The work function and density of states near the Fermi level reported here for 10 films that contain niobium are calculated values. They were obtained with Quantum ESPRESSO 7.5, using PBEsol.

```
crystal            crystal structure                     film  work function (eV)  DOS within 0.2 eV of the Fermi level (states/eV per atom)
ZrNb3C4(11-20)                  R-3m                    4.8 Å               3.860                                                      0.596
NbO2(001)                       C2/m                    6.3 Å               2.542                                                      0.413
TaNbCS(010)                     Imm2                    6.3 Å               4.651                                                      0.596
TaNbN(100)                    P4/nmm                    6.2 Å               3.699                                                      0.811
HfTiNb2C4(010)                  C2/m                    4.7 Å               3.884                                                      0.569
Ti3Nb3Se2O10(100)                  –  10 Å, Se at the surface               5.078                                                      0.516
TaNb3O8(100)                    Cmmm                    6.9 Å               4.006                                                      0.374
Nb2Te3(010)                     C2/m                    7.3 Å               4.592                                                      0.466
NbAsP(100)                         –   8 Å, As at the surface               3.817                                                      0.417
TiNb3CN3(11-20)                  R3m                    7.7 Å               3.711                                                      0.419
```

The highest density of states near the Fermi level in the table is found for TaNbN(100), at 0.811 states/eV per atom, and the lowest for TaNb3O8(100), at 0.374 states/eV per atom. For the crystals in the table, the work function gives no clear indication of the density of states near the Fermi level. Comparable values of the work function are obtained for TaNbN(100) and TiNb3CN3(11-20) (3.699 eV and 3.711 eV). Their densities of states near the Fermi level, however, are clearly different: 0.811 states/eV per atom for TaNbN(100) and 0.419 states/eV per atom for TiNb3CN3(11-20).